# Calculated elastic constant C44 and lattice parameter a for crystals of space group I4mm that contain oxygen

Unnamed-code calculations at the r2SCAN level provide the elastic constant C44 and lattice parameter a listed here for 8 crystals of space group I4mm that contain oxygen.

| crystal | C44 (GPa) | a (Å) |
|---|---|---|
| KNa2CuO2 | 0 | 4.354 |
| KNa2AgO2 | 1 | 4.319 |
| BaSr2CaSb2O | 21 | 4.977 |
| BaCa3Sb2O | 22 | 4.781 |
| BaSr3Sb2O | 23 | 5.021 |
| Ca4BiSbO | 30 | 4.702 |
| Ca4BiAsO | 34 | 4.612 |
| Ca4BiPO | 35 | 4.585 |

For this set of crystals, elastic constant C44 and lattice parameter a vary without any clear connection. The series Ca4BiPO 35 GPa, Ca4BiAsO 34 GPa, Ca4BiSbO 30 GPa changes one element down a group, and each step lowers the elastic constant C44.